**Maximum zone-centre phonon frequency without LO shift and elastic constant C12 of crystals of four elements**

We ran SevenNet-0 calculations in SevenNet on 13 crystals of four elements, and the table shows the resulting maximum zone-centre phonon frequency without LO shift and elastic constant C12.

```
crystal             max. phonon at Γ, no LO shift (cm⁻¹)  C12 (GPa)
Ba2ZnB6O12 (R-3)                                 1482.95         49
ZrTi2Pb3O9 (P4mm)                                 865.39         78
BaSrZr2O6 (Fm-3m)                                 804.16         83
Mn6GeSnC2 (P4/mmm)                                691.12        172
GaFeSb2O6 (R3)                                    639.26         63
ZnIn6GeN8 (P3m1)                                  581.12         93
HfNiPtSi2 (I-4m2)                                 565.91        199
Ti2VCN2 (P-3m1)                                   533.12        192
CeCdCuO4 (I4mm)                                   464.25        147
Sr6TeCN2 (P4/mmm)                                 403.51         23
CaYPS (P4/mmm)                                    259.33         65
AlNiAgRu (F-43m)                                  212.81        137
HfNbIn2Si2 (P-3m1)                                211.33        165
```

The elastic constant C12 does not follow the maximum zone-centre phonon frequency without LO shift in any recognisable pattern across this set. Looking at the maximum zone-centre phonon frequency without LO shift, the values span from 211.33 cm⁻¹ for HfNbIn2Si2 to 1482.95 cm⁻¹ for Ba2ZnB6O12.

The calculations cannot confirm that all of these crystals can be produced, and some of them have so far existed only on paper.